Computed elastic constant C44, elastic constant C33 and density across crystals of the NiAs type

We ran HSE06 calculations in the unnamed code for 7 crystals of the NiAs type, and the table shows the resulting elastic constant C44, elastic constant C33 and density.

```
crystal  C44 (GPa)  C33 (GPa)  density (g/cm³)
IrPb            91     266.47            16.05
PtPb            40     243.97            15.17
PdPb            39     145.46            11.90
SrO             35     239.42             5.10
AuPb            23     125.83            13.20
BaO             22     174.39             6.23
AuSi            11     227.71            10.45
```

Among the crystals in the table, IrPb has the highest density at 16.05 g/cm³, and SrO has the lowest at 5.10 g/cm³. On the whole, density and elastic constant C44 rise together here: a higher density usually comes with a higher elastic constant C44. The trend does not hold for AuSi and SrO. AuSi has a higher density than SrO (10.45 g/cm³ and 5.10 g/cm³). Its elastic constant C44 of 11 GPa is still lower than the 35 GPa of SrO. The mean density is 14.08 g/cm³ for the 4 crystals that contain lead and 7.26 g/cm³ for all the others.